# Calculated values: maximum gap near the Fermi level and substitution energy of point defects in crystals that contain aluminium

Calculations with PBE, performed in VASP, provide the maximum gap near the Fermi level and substitution energy of the 8 point defects in crystals that contain aluminium shown below.

```
crystal,crystal structure,defect,max. gap near the Fermi level (eV),substitution energy (eV)
CaAlF5,C2/c,"Pb-doped, cell of 28 atoms",4.534,7.18
Al2O3,R3m,"Si-doped, cell of 35 atoms",3.728,4.08
AlGaO3,R3c,"Cd-doped, cell of 40 atoms",3.126,4.25
Al3As2P,Imm2,"Ge-doped, cell of 30 atoms",1.253,1.97
AlInO3,Cm,"Si-doped, cell of 30 atoms",1.227,1.93
GaAl3As4,Pm,"Si-doped, cell of 32 atoms",0.898,1.45
GaAlAs2,R3m,"Mg-doped, cell of 32 atoms",0.574,0.75
Sc3AlN4,I4/mmm,"Zr-doped, cell of 32 atoms",0.355,0.10
```

At 4.534 eV, Pb-doped CaAlF5 has the largest maximum gap near the Fermi level in the table, and Zr-doped Sc3AlN4, at 0.355 eV, has the smallest. As a rule, though with some exceptions, the substitution energy is higher for crystals whose maximum gap near the Fermi level is larger. Against this tendency, the substitution energy of Si-doped Al2O3 is lower than that of Cd-doped AlGaO3, 4.08 eV as opposed to 4.25 eV, even though Si-doped Al2O3 has the larger maximum gap near the Fermi level of the two (3.728 eV as opposed to 3.126 eV).

All defects considered are neutral. Their energies are given for atoms exchanged with the pure elements.